Calculated values (HSE06@PBE, GPAW) of the electron affinity, band gap and ionisation energy are tabulated for 8 films with (010) faces. Relaxation of the structures had been done with PBEsol in advance.

\begin{tabular}{lrrrrr}
\hline
crystal & crystal structure & film & electron affinity (eV) & band gap (eV) & ionisation energy (eV) \\
\hline
SrF2(010) & Pnma & 7.5 Å & 1.0 & 8.11 & 9.06 \\
NbGaO4(010) & Cmmm & 6.7 Å & 3.6 & 4.84 & 8.48 \\
CaZrS3(010) & Pnma & 3.7 Å & 3.4 & 3.42 & 6.86 \\
B4PN3(010) & Cm & 6.8 Å & 3.0 & 3.18 & 6.22 \\
MgCd2HgSe4(010) & Cm & 6.4 Å & 3.9 & 2.31 & 6.20 \\
AlGa2As2P(010) & Imm2 & 5.9 Å & 4.8 & 0.94 & 5.78 \\
SnS(010) & Pnma & 6.0 Å & 4.1 & 1.13 & 5.21 \\
Ge4Sn2Te3Se3(010) & Cm & 6.3 Å & 4.0 & 0.93 & 4.94 \\
\hline
\end{tabular}

A tendency is seen for the band gap to be smaller in crystals whose electron affinity is larger. Against the tendency, the band gap of NbGaO4(010) is larger than that of B4PN3(010) (4.84 eV against 3.18 eV), although NbGaO4(010) has the larger electron affinity (3.6 eV against 3.0 eV). The electron affinity ranges from 1.0 eV for SrF2(010) to 4.8 eV for AlGa2As2P(010).